Using GPAW 26.7.0 at the PBEsol level, the minimum direct gaps were worked out for 11 crystals of space group P2_1/m that contain oxygen, as the table shows. Unlike the other columns, the mean atomic mass required no calculation beyond the formula.

```
crystal     minimum direct gap (eV)  mean atomic mass (u)
SrSO3                           4.3                  33.5
RbSO2F                          4.1                  33.7
HfTiO4                          3.6                  48.4
RbHO                            3.3                  34.2
Na2SiSnCO7                      3.3                  26.4
BaTeO3                          2.7                  62.6
BaHfAl2O6                       2.3                  46.6
PbTeO3                          2.2                  76.6
BaTiAl2O6                       2.0                  33.5
ZnSnO2                          1.4                  54.0
MgMnO2                          1.2                  27.8
```

Across these crystals, the mean atomic mass and the minimum direct gap appeared to vary independently. Similar mean atomic masses did not mean similar minimum direct gaps: RbSO2F and BaTiAl2O6 had 33.7 u and 33.5 u, but 4.1 eV and 2.0 eV. No crystal in the table exceeded the minimum direct gap of SrSO3, which came to 4.3 eV, and none fell below the 1.2 eV of MgMnO2.

Whether every one of these crystals could be made was not something the calculations could answer. Some were known only on paper.